This section records the ionisation energy and electron affinity calculated for 6 sheets that contain molybdenum. All values came from PBEsol calculations carried out in GPAW. Relaxation of the crystal structures had been carried out beforehand with PBE+D3(BJ).

```
crystal,form,ionisation energy (eV),electron affinity (eV)
WMoSe2S2,single layer,5.512,3.789
WMo2S6,single layer,5.939,4.133
MoSeS,2 layers,4.619,3.776
CdMoTeO6,single layer,7.968,4.929
MoS2,3 layers,5.396,4.416
WMoSe4,2 layers,5.058,3.968
```

A higher ionisation energy was usually found in the crystals whose electron affinity was larger. One exception was MoS2, whose electron affinity of 4.416 eV was larger than the 3.789 eV of WMoSe2S2, while its ionisation energy, 5.396 eV, was lower than that of WMoSe2S2, 5.512 eV. For the 3 crystals in the table that contain selenium, the ionisation energy averaged 5.063 eV. The remaining crystals averaged 6.434 eV. The ionisation energy ranged from 4.619 eV for MoSeS to 7.968 eV for CdMoTeO6.